### Films that contain germanium and their work function and density of states near the Fermi level

The following table gives the work function and density of states near the Fermi level of 9 films that contain germanium, as calculated with PBEsol in VASP 6.6.1. The atomic positions and cell shapes were taken from an earlier relaxation with PBE.

| crystal | crystal structure | film | work function (eV) | DOS within 0.2 eV of the Fermi level (states/eV per atom) |
|---|---|---|---|---|
| Pt2Ge(10-10) | P-62m | 17.7 Å | 5.1 | 0.28 |
| ScAuGe(11-20) | P6_3mc | 4.4 Å | 4.4 | 0.44 |
| Si2GeC(11-20) | P3m1 | 5.2 Å | 5.0 | 0.50 |
| Ni2SiGe(010) | P2_1/m | 5.1 Å | 4.6 | 0.50 |
| PdGe(001) | Pnma | 6.3 Å | 4.4 | 0.52 |
| SrNi2Ge2(100) | I4/mmm | 8.4 Å | 4.0 | 0.59 |
| TiPtSiGe(100) | Pmn2_1 | 5.4 Å | 4.6 | 0.69 |
| MoSiGe(110) | I4mm | 7.0 Å | 4.3 | 0.74 |
| TiGe2(001) | Fddd | 6.6 Å | 4.2 | 1.08 |

Of the crystals in the table, Pt2Ge(10-10) had the largest work function, at 5.1 eV, and SrNi2Ge2(100) the smallest, at 4.0 eV. A tendency was apparent for the work function to be smaller in crystals whose density of states near the Fermi level was higher. An exception to this tendency was TiPtSiGe(100): its density of states near the Fermi level was higher than that of ScAuGe(11-20) (0.69 states/eV per atom against 0.44 states/eV per atom), yet its work function was larger (4.6 eV against 4.4 eV).